Maximum atomic spin moment and work function of films with (110) faces

Below are maximum atomic spin moment and work function of 9 films with (110) faces, calculated with PBE using GPAW.

| crystal | crystal structure | film | max. spin moment of an atom (μB) | work function (eV) |
|---|---|---|---|---|
| Mn2CoO3(110) | – | 9 Å, Co at the surface | 4.123 | 4.056 |
| ZrMnInAu(110) | P4mm | 9.8 Å | 3.489 | 4.016 |
| FeNi(110) | P4/mmm | 7.1 Å | 2.923 | 4.597 |
| FeCo2Si(110) | Heusler | 4.0 Å | 2.882 | 4.742 |
| FeCo2Ge(110) | Heusler | 6.1 Å | 2.873 | 4.739 |
| Nb3Fe2(110) | – | 12 Å, Fe at the surface | 2.455 | 4.033 |
| Mn3Si(110) | Fm-3m | 8.0 Å | 2.001 | 4.632 |
| Co2PdPt(110) | Pmmm | 8.7 Å | 1.979 | 5.054 |
| NiCu(110) | CsCl type | 8.0 Å | 0.380 | 4.873 |

On the whole, work function runs against maximum atomic spin moment: where the maximum atomic spin moment is larger, the work function tends to be smaller. The trend does not hold for FeNi(110) and Nb3Fe2(110). Although the maximum atomic spin moment of FeNi(110) is larger (2.923 μB versus 2.455 μB), its work function is larger (4.597 eV versus 4.033 eV).